**Calculated minimum direct gaps of crystals of three elements**

For 8 crystals of three elements, the table gives the minimum direct gaps as we calculate them with HSE06, using the unnamed plane-wave code. We relax the crystal structures with r2SCAN before these calculations. The column of mean atomic masses needs no calculation, since the formula fixes it.

```
crystal,structure,minimum direct gap (eV),mean atomic mass (u)
ScInN2,R-3m,3.7,47
HfSnS4,Imma,1.2,71
SrCuAs,P6_3/mmc,0.9,75
AlInP2,R3m,2.3,51
BaZn2As2,I4/mmm,0.8,84
TeSeO6,R-3,2.7,38
ZnGeN2,Pna2_1,3.3,42
MgBe3O4,I-42m,7.7,14
```

The minimum direct gap ranges from 0.8 eV for BaZn2As2 to 7.7 eV for MgBe3O4. The minimum direct gap tends to fall as the mean atomic mass rises: where the mean atomic mass is higher, the minimum direct gap is mostly smaller. ScInN2 and TeSeO6 go against this tendency: ScInN2 has the higher mean atomic mass (47 u against 38 u), yet its minimum direct gap is larger, 3.7 eV against 2.7 eV.